# Calculated volume per atom, density and formation energy for crystals of space group P6_3/mcm

Below you'll find volume per atom, density and formation energy for 6 crystals of space group P6_3/mcm. These are calculated values. I used VASP 6.6.1 with r2SCAN. The mean atomic mass follows from the formula alone. The calculations don't give it.

| crystal | volume per atom (Å³) | mean atomic mass (u) | density (g/cm³) | formation energy (eV/atom) |
|---|---|---|---|---|
| Y5Sn3 | 28.62 | 100 | 5.8 | -0.8935 |
| La5Sn3 | 34.71 | 131 | 6.3 | -0.8342 |
| Zr5SiSn3 | 21.29 | 93 | 7.3 | -0.7785 |
| Zr5As4 | 18.87 | 84 | 7.4 | -1.1241 |
| Zr5Sb4 | 22.28 | 105 | 7.8 | -0.7745 |
| Zr5Bi4 | 23.93 | 144 | 10.0 | -0.4027 |

Density and formation energy tend to go together. Where the density is higher, the formation energy is usually higher too. It doesn't hold for every pair. Zr5As4 has a density of 7.4 g/cm³ and La5Sn3 one of 6.3 g/cm³. Still, the formation energy of Zr5As4 (-1.1241 eV/atom) is lower than that of La5Sn3 (-0.8342 eV/atom). Of these crystals, 3 contain tin. Their mean density is 6.5 g/cm³, against 8.4 g/cm³ for the rest.